### Table of net spin moment per atom, mean nearest-neighbour distance and density: crystals that contain manganese

The net spin moment per atom, mean nearest-neighbour distance and density below were calculated for 17 crystals that contain manganese with PBEsol, using the unnamed code. Mean atomic masses are fixed by the formulas and need no calculation.

```json
[
  {"crystal": "Li2MnO2", "structure": "Immm", "mean atomic mass (u)": 20.16, "net moment per atom (μB)": 0.60, "mean nearest-neighbour distance (Å)": 1.93, "density (g/cm³)": 3.490},
  {"crystal": "Mn3Fe", "structure": "Cu3Au type", "mean atomic mass (u)": 55.16, "net moment per atom (μB)": 0.10, "mean nearest-neighbour distance (Å)": 2.44, "density (g/cm³)": 8.910},
  {"crystal": "MnSi", "structure": "P2_13", "mean atomic mass (u)": 41.51, "net moment per atom (μB)": 0.45, "mean nearest-neighbour distance (Å)": 2.26, "density (g/cm³)": 6.173},
  {"crystal": "MnAlFeNi", "structure": "F-43m", "mean atomic mass (u)": 49.11, "net moment per atom (μB)": 1.00, "mean nearest-neighbour distance (Å)": 2.45, "density (g/cm³)": 7.196},
  {"crystal": "Mn2Ir7", "structure": "P-31m", "mean atomic mass (u)": 161.71, "net moment per atom (μB)": 0.31, "mean nearest-neighbour distance (Å)": 2.61, "density (g/cm³)": 19.986},
  {"crystal": "MnNiSb", "structure": "half-Heusler", "mean atomic mass (u)": 78.46, "net moment per atom (μB)": 1.33, "mean nearest-neighbour distance (Å)": 2.52, "density (g/cm³)": 7.942},
  {"crystal": "MnCo2Ni6Pd3", "structure": "Pm", "mean atomic mass (u)": 70.35, "net moment per atom (μB)": 1.01, "mean nearest-neighbour distance (Å)": 2.47, "density (g/cm³)": 9.928},
  {"crystal": "MnN", "structure": "I4/mmm", "mean atomic mass (u)": 34.47, "net moment per atom (μB)": 0.00, "mean nearest-neighbour distance (Å)": 2.02, "density (g/cm³)": 6.734},
  {"crystal": "Y2MnCoPb2", "structure": "P-4m2", "mean atomic mass (u)": 117.68, "net moment per atom (μB)": 0.71, "mean nearest-neighbour distance (Å)": 2.82, "density (g/cm³)": 8.809},
  {"crystal": "MnCuO2", "structure": "I4_122", "mean atomic mass (u)": 37.62, "net moment per atom (μB)": 0.85, "mean nearest-neighbour distance (Å)": 1.92, "density (g/cm³)": 5.708},
  {"crystal": "MnAlRu2", "structure": "Heusler", "mean atomic mass (u)": 71.02, "net moment per atom (μB)": 0.53, "mean nearest-neighbour distance (Å)": 2.56, "density (g/cm³)": 9.174},
  {"crystal": "VMn2Si", "structure": "Heusler", "mean atomic mass (u)": 47.23, "net moment per atom (μB)": 0.18, "mean nearest-neighbour distance (Å)": 2.42, "density (g/cm³)": 7.145},
  {"crystal": "MnFe4Co6Ni4Pd", "structure": "Fmmm", "mean atomic mass (u)": 60.82, "net moment per atom (μB)": 1.61, "mean nearest-neighbour distance (Å)": 2.45, "density (g/cm³)": 9.158},
  {"crystal": "Na2MnCl4", "structure": "Pbam", "mean atomic mass (u)": 34.67, "net moment per atom (μB)": 0.71, "mean nearest-neighbour distance (Å)": 2.58, "density (g/cm³)": 2.617},
  {"crystal": "MnFe2Ni9", "structure": "P-3m1", "mean atomic mass (u)": 57.91, "net moment per atom (μB)": 1.20, "mean nearest-neighbour distance (Å)": 2.46, "density (g/cm³)": 9.003},
  {"crystal": "HfMn3Fe3Si4Ge2", "structure": "P1", "mean atomic mass (u)": 59.11, "net moment per atom (μB)": 0.66, "mean nearest-neighbour distance (Å)": 2.42, "density (g/cm³)": 7.869},
  {"crystal": "MnCoNi6", "structure": "Amm2", "mean atomic mass (u)": 58.25, "net moment per atom (μB)": 1.05, "mean nearest-neighbour distance (Å)": 2.44, "density (g/cm³)": 9.111}
]
```

A higher mean atomic mass tends to go with a larger mean nearest-neighbour distance. Compare HfMn3Fe3Si4Ge2 with Na2MnCl4. With 59.11 u, HfMn3Fe3Si4Ge2 has the higher mean atomic mass (against 34.67 u), yet its mean nearest-neighbour distance of 2.42 Å is smaller than the 2.58 Å of Na2MnCl4. The mean atomic mass of MnN (34.47 u) is close to that of Na2MnCl4 (34.67 u). Their mean nearest-neighbour distances, 2.02 Å and 2.58 Å, are not. Of all entries, Y2MnCoPb2 has the largest mean nearest-neighbour distance (2.82 Å) and MnCuO2 the smallest (1.92 Å).